We calculated the volume per atom and density of states near the Fermi level of 19 crystals that contain hafnium. The method was PBE, and the program was VASP. The mean atomic mass is not a calculated result. It follows directly from the chemical formula.

```
crystal             volume per atom (Å³)  DOS within 0.2 eV of the Fermi level (states/eV per atom)  mean atomic mass (u)
HfTaNb2N4 (P-6m2)                   11.1                                                      0.194                    75
HfTiBN (R3m)                        11.7                                                      0.223                    63
Sr2HfTaO6 (C2/m)                    13.7                                                      0.225                    63
Zr3HfC2N2 (Cm)                      12.5                                                      0.257                    63
Zr3HfSi3Ge (Pm)                     17.9                                                      0.259                    76
HfTaAlC (P-3m1)                     15.5                                                      0.311                   100
HfSi2C3 (Imm2)                      12.2                                                      0.347                    45
ZrHfTiN3 (Imm2)                     11.2                                                      0.397                    60
Hf2Nb2MoN5 (I4mm)                   11.1                                                      0.409                    71
HfWMo2N4 (P2/m)                     10.5                                                      0.447                    76
HfNb3Si4 (Pmm2)                     16.3                                                      0.482                    71
Hf2Ti2VN5 (I4/mmm)                  10.4                                                      0.510                    57
Hf2PdH2 (I4/mmm)                    12.6                                                      0.677                    93
Zr4Hf3Sn (Pmm2)                     22.8                                                      0.970                   127
Zr4Hf3Si (Pmm2)                     21.7                                                      1.037                   116
YHfNbAl (Pmm2)                      21.6                                                      1.225                    97
HfBrCl (P4/nmm)                     22.1                                                      1.236                    98
Hf3Nb4 (Fmm2)                       19.8                                                      1.532                   130
HfTa (Cmmm)                         20.0                                                      1.685                   180
```

Of all crystals listed, Zr4Hf3Sn has the largest volume per atom (22.8 Å³). Hf2Ti2VN5 has the smallest volume per atom (10.4 Å³). The volume per atom generally increases with the mean atomic mass. This holds for most, though not necessarily all, of the crystals. HfWMo2N4 and Sr2HfTaO6 run against this trend. HfWMo2N4 has the higher mean atomic mass (76 u against 63 u). Yet its volume per atom is smaller, at 10.5 Å³ against 13.7 Å³. The tendency also fails for HfTaNb2N4 compared with Zr3HfC2N2. The mean atomic mass is 75 u for HfTaNb2N4 and 63 u for Zr3HfC2N2, so HfTaNb2N4 has the higher mean atomic mass. The volume per atom is 11.1 Å³ for HfTaNb2N4 and 12.5 Å³ for Zr3HfC2N2, so that of HfTaNb2N4 is smaller. Of the crystals listed, 7 contain nitrogen. These have a mean volume per atom of 11.2 Å³, compared with 18.0 Å³ for the remainder. In mean atomic mass, HfTaNb2N4 and Zr3HfSi3Ge are almost the same, with 75 u and 76 u. In volume per atom, they differ markedly, with 11.1 Å³ and 17.9 Å³.

The calculations do not establish that each crystal can be made. Some of the crystals exist only on paper.